# The formation energy, mean nearest-neighbour distance and density of crystals of three elements

For 7 crystals of three elements, the formation energy, mean nearest-neighbour distance and density were calculated with revPBE, using SIESTA 5.4.2, and are collected in the table below. Of the listed quantities, the mean atomic mass is the one that does not depend on the calculations, since the formula determines it.

| crystal | structure | formation energy (eV/atom) | mean nearest-neighbour distance (Å) | density (g/cm³) | mean atomic mass (u) |
|---|---|---|---|---|---|
| TiNbGe4 | F222 | -0.3234 | 2.68 | 7.07 | 71.9 |
| Cd6TeS5 | P3m1 | -0.6095 | 2.62 | 4.66 | 80.2 |
| CuAg3Cl4 | P-43m | -0.5072 | 2.49 | 4.14 | 66.1 |
| Ni7IrSi4 | P-3m1 | -0.4645 | 2.37 | 8.52 | 59.6 |
| YSc7N8 | P2/m | -1.9506 | 2.27 | 4.42 | 32.2 |
| TaNbC2 | P-6 | -0.1560 | 2.17 | 9.94 | 74.5 |
| AlIn3N4 | P-43m | -0.2247 | 2.04 | 5.94 | 53.4 |

There is a general trend in the table. When the formation energy is higher, the density is in most cases higher as well. An exception can be seen in AlIn3N4 and Ni7IrSi4. With a formation energy of -0.2247 eV/atom against -0.4645 eV/atom, AlIn3N4 has the higher formation energy, and still its density is lower: 5.94 g/cm³ against 8.52 g/cm³ for Ni7IrSi4. The highest density belongs to TaNbC2, at 9.94 g/cm³. The lowest density belongs to CuAg3Cl4, at 4.14 g/cm³.